Shear modulus, elastic constant C11, band gap and Poisson's ratio of crystals of four elements

Below are the shear modulus, elastic constant C11, band gap and Poisson's ratio of 10 crystals of four elements. They come from PW91 calculations in SIESTA.

<table>
<tr><th>crystal</th><th>structure</th><th>shear modulus (GPa)</th><th>C11 (GPa)</th><th>band gap (eV)</th><th>Poisson's ratio</th></tr>
<tr><td>MgCdAsCl</td><td>P-6m2</td><td>15.8</td><td>61.05</td><td>0.000</td><td>0.340</td></tr>
<tr><td>ScV2BrN2</td><td>P-6m2</td><td>58.9</td><td>265.10</td><td>0.000</td><td>0.323</td></tr>
<tr><td>KHfPBr2</td><td>P-6m2</td><td>8.8</td><td>57.82</td><td>0.404</td><td>0.398</td></tr>
<tr><td>Ti2Pt2SiGe</td><td>P-4m2</td><td>62.3</td><td>262.79</td><td>0.845</td><td>0.335</td></tr>
<tr><td>Ba3In2Cl2O5</td><td>I4/mmm</td><td>29.3</td><td>117.85</td><td>1.359</td><td>0.300</td></tr>
<tr><td>MgZnIn4O8</td><td>F-43m</td><td>56.1</td><td>190.85</td><td>1.400</td><td>0.318</td></tr>
<tr><td>Mg3TeSeS</td><td>P3m1</td><td>15.7</td><td>68.25</td><td>1.485</td><td>0.335</td></tr>
<tr><td>BaCaTi2O6</td><td>P4mm</td><td>36.3</td><td>303.40</td><td>1.911</td><td>0.337</td></tr>
<tr><td>Li2TiWO6</td><td>R3</td><td>45.7</td><td>220.45</td><td>3.551</td><td>0.277</td></tr>
<tr><td>Cs2NaInF6</td><td>Fm-3m</td><td>20.9</td><td>64.09</td><td>5.167</td><td>0.268</td></tr>
</table>

Crystals with a higher elastic constant C11 tend to have a higher shear modulus. An exception is BaCaTi2O6. Its elastic constant C11 of 303.40 GPa is higher than the 262.79 GPa of Ti2Pt2SiGe. Its shear modulus of 36.3 GPa is lower than the 62.3 GPa of Ti2Pt2SiGe. The mean elastic constant C11 is 262.21 GPa among the 3 crystals that contain titanium and 117.86 GPa among the remaining ones. The elastic constant C11 ranges from 57.82 GPa for KHfPBr2 to 303.40 GPa for BaCaTi2O6.

Band gaps from PW91 are usually smaller than measured ones.